### Results for crystals of space group Pmm2: densities of states near the Fermi level

Using GPAW with PBEsol, we obtained the densities of states near the Fermi level of 9 crystals of space group Pmm2, listed in the table below. The mean atomic mass is not a result of the calculations. It follows directly from the formula.

| crystal | DOS within 0.2 eV of the Fermi level (states/eV per atom) | mean atomic mass (u) |
|---|---|---|
| HfTiCuAs3 | 0.47 | 86 |
| CuAuSb | 0.36 | 127 |
| Zn4PdPt3 | 0.24 | 119 |
| HfTi3C2N2 | 0.27 | 47 |
| TaW3C2N2 | 0.21 | 98 |
| TaNbSi2 | 0.38 | 83 |
| MgAlB2C2 | 0.19 | 16 |
| FeNi2Pt | 0.96 | 92 |
| Al3GaSb4 | 0.62 | 80 |

No crystal in the table exceeds the density of states near the Fermi level of FeNi2Pt, and none falls below that of MgAlB2C2. Sorting the crystals by density of states near the Fermi level gives no recognizable pattern in the mean atomic mass. Averaged over the 3 crystals that contain carbon, the density of states near the Fermi level is 0.22 states/eV per atom. The remaining crystals average 0.51 states/eV per atom. Whether each of these crystals can actually be made is not settled by such calculations, and some are known only on paper.